The table below lists the formation energy, effective electron mass and maximum zone-centre phonon frequency without LO shift of 9 crystals of three elements, all calculated with PBEsol in GPAW.

```
crystal                formation energy (eV/atom)  electron mass (mₑ)  max. phonon at Γ, no LO shift (cm⁻¹)
AlInO3 (R3c)                               -2.311               0.284                                   677
NaAlS2 (I4_1/amd)                          -1.089               0.555                                   469
Li4PCl (R-3m)                              -0.967               0.311                                   480
MgHgS2 (R3m)                               -0.816               0.108                                   329
TiSnS4 (I-4)                               -0.682               0.649                                   422
ZnCdTe2 (P3m1)                             -0.369               0.074                                   176
K4CdBi2 (R-3m)                             -0.349               0.174                                   195
Ga3AlAs4 (Amm2)                            -0.336               0.041                                   361
NbRhPb (half-Heusler)                      -0.174               0.209                                   211
```

Looking down the maximum zone-centre phonon frequency without LO shift column, the values run from 176 cm⁻¹ for ZnCdTe2 up to 677 cm⁻¹ for AlInO3. Crystals with a higher maximum zone-centre phonon frequency without LO shift tend, on the whole, to have a lower formation energy.

This does not hold for every pair. Although the maximum zone-centre phonon frequency without LO shift of Ga3AlAs4 (361 cm⁻¹) is higher than that of ZnCdTe2 (176 cm⁻¹), the formation energy of Ga3AlAs4 is higher: -0.336 eV/atom against -0.369 eV/atom. Taking the 3 crystals that contain aluminium on their own, we find a mean maximum zone-centre phonon frequency without LO shift of 502 cm⁻¹. For the remainder the mean is 302 cm⁻¹.